The table below gives the maximum gap near the Fermi level, change in volume per atom and distance to the site's neighbours of 19 point defects in crystals that contain sodium. I calculated all values with PBEsol in GPAW 26.7.0.

| crystal | crystal structure | defect | max. gap near the Fermi level (eV) | change in volume (%) | mean distance to neighbours (Å) |
|---|---|---|---|---|---|
| Na3Sb | P6_3/mmc | Pb-doped, cell of 24 atoms | 0.58 | 0.659 | 3.363 |
| K2NaCl3 | P-3m1 | 16.7% Se, +1.5% biaxial strain in the (0001) plane | 2.56 | 3.907 | 3.338 |
| NaI | rock salt | Se-doped, cell of 32 atoms | 3.23 | -1.307 | 3.058 |
| NaCuSe | P4/nmm | Pb-doped, cell of 24 atoms | 0.31 | 11.229 | 2.850 |
| NaYS2 | R-3m | 25% Cd | 1.59 | -1.065 | 2.847 |
| Na2S | Pnma | Ca-doped, cell of 24 atoms | 2.01 | 3.869 | 2.830 |
| NaInSe2 | R-3m | P-doped, cell of 28 atoms | 0.91 | -0.494 | 2.816 |
| Cs2NaAlCl6 | Fm-3m | Ag-doped, cell of 40 atoms | 3.25 | -0.878 | 2.720 |
| Na3AlP2 | Ibam | As-doped, cell of 24 atoms | 1.31 | 1.003 | 2.517 |
| Na3BiSe4 | I-43m | Sb-doped, cell of 32 atoms | 1.12 | -0.083 | 2.500 |
| NaH | rock salt | Sn-doped, cell of 32 atoms | 1.75 | 3.637 | 2.496 |
| Na6ZnSe4 | P6_3mc | P-doped, cell of 44 atoms | 1.32 | 0.000 | 2.325 |
| NaLi2H3 | P-3m1 | Ca-doped, cell of 54 atoms | 3.30 | 2.221 | 2.273 |
| Na3AsSe3 | P2_13 | S-doped, cell of 28 atoms | 1.98 | -0.816 | 2.271 |
| NaF | rock salt | Co-doped, cell of 32 atoms | 4.55 | -1.098 | 2.253 |
| Na3AsS4 | I-43m | Ge-doped, cell of 32 atoms | 1.39 | -0.743 | 2.233 |
| Na3NO3 | I4cm | 8.33% F | 0.61 | 2.255 | 2.223 |
| NaCNO | R3m | P-doped, cell of 32 atoms | 3.28 | 6.076 | 1.591 |
| Na2PdC2 | P-3m1 | 16.7% B, −1.2% biaxial strain in the (0001) plane | 0.54 | 1.038 | 1.406 |

Among these crystals, the maximum gap near the Fermi level reaches its maximum of 4.55 eV for Co-doped NaF and its minimum of 0.31 eV for Pb-doped NaCuSe. The change in volume per atom does not follow the maximum gap near the Fermi level in any evident way here. With a maximum gap near the Fermi level of 3.25 eV, Ag-doped Cs2NaAlCl6 is close to P-doped NaCNO at 3.28 eV. Their changes in volume per atom, -0.878 % and 6.076 %, are clearly different.